Calculated values of density of states near the Fermi level and work function are given below for 12 films that contain nickel. All were obtained with LDA in CP2K. Prior to these calculations, the structures had been relaxed with PBE.

\begin{tabular}{lrrrr}
\hline
crystal & crystal structure & film & DOS within 0.2 eV of the Fermi level (states/eV per atom) & work function (eV) \\
\hline
CoNiSi4(101) & P4/mmm & 12.4 Å & 0.28 & 5.04 \\
CoNiGe2(010) & Pmc2\_1 & 17.9 Å & 0.40 & 4.50 \\
Ni2SiGe(010) & Pmc2\_1 & 11.5 Å & 0.52 & 4.47 \\
Co2NiSi6(100) & I4/mmm & 7.6 Å & 0.53 & 5.17 \\
TiNiSi(100) & Pnma & 12.3 Å & 0.62 & 4.78 \\
NiCuAgSn(100) & Pmn2\_1 & 6.7 Å & 0.63 & 4.94 \\
LaNi2P2(100) & I4/mmm & 8.0 Å & 0.68 & 4.15 \\
AlNi(110) & CsCl type & 4.1 Å & 0.70 & 4.86 \\
MnNiP(010) & Pnma & 6.9 Å & 0.76 & 4.59 \\
Ni3Sn4(110) & C2/m & 3.9 Å & 0.79 & 4.59 \\
InNiCu(11-20) & P3m1 & 4.3 Å & 0.80 & 4.69 \\
TiAl3Ni2(10-10) & P-3m1 & 4.8 Å & 0.90 & 4.53 \\
\hline
\end{tabular}

No clear relation between the density of states near the Fermi level and the work function is found in this table. The density of states near the Fermi level is highest for TiAl3Ni2(10-10), with 0.90 states/eV per atom, and lowest for CoNiSi4(101), with 0.28 states/eV per atom. The 3 crystals that contain cobalt have a mean density of states near the Fermi level of 0.40 states/eV per atom, the others one of 0.71 states/eV per atom.